Calculations with PBEsol in VASP provided the effective electron mass, band gap and formation energy of the 13 crystals that contain sodium listed here.

| crystal | electron mass (mₑ) | band gap (eV) | formation energy (eV/atom) |
|---|---|---|---|
| NaSrIn3P4 (P-43m) | 0.052 | 0.34 | -0.2566 |
| Na3P (P6_3/mmc) | 0.076 | 0.44 | -0.3305 |
| NaLi5Sb2 (P3m1) | 0.310 | 0.57 | -0.5866 |
| K5NaAu2O2 (I4/mmm) | 0.347 | 0.64 | -0.7064 |
| NaCu7O4 (C2/m) | 1.668 | 0.86 | -0.5299 |
| NaS (P6_3/mmc) | 0.486 | 1.23 | -0.8421 |
| NaAgF2 (R-3m) | 0.525 | 1.28 | -1.7895 |
| BaNaZrBiO6 (F-43m) | 0.341 | 1.43 | -2.2930 |
| Na3Ag2F5 (R-3m) | 0.644 | 1.47 | -1.9749 |
| K5Na3O4 (P-43m) | 0.373 | 1.71 | -1.0800 |
| CsNa3S2 (C2/m) | 0.302 | 1.94 | -1.0176 |
| NaLi2N3O6 (Imm2) | 3.790 | 2.05 | -0.9708 |
| Na6CdI8 (Fm-3m) | 0.409 | 2.55 | -1.2801 |

Crystals with a higher formation energy mostly have a smaller band gap. NaLi2N3O6 and NaAgF2 run against this tendency. The formation energy is -0.9708 eV/atom for NaLi2N3O6 and -1.7895 eV/atom for NaAgF2, but the band gap of NaLi2N3O6, 2.05 eV, is larger than that of NaAgF2, 1.28 eV. CsNa3S2 is also an exception: its formation energy is higher than that of BaNaZrBiO6 (-1.0176 eV/atom against -2.2930 eV/atom), yet its band gap is larger (1.94 eV against 1.43 eV). In this set, BaNaZrBiO6 has the lowest formation energy, -2.2930 eV/atom, and NaSrIn3P4 the highest, -0.2566 eV/atom.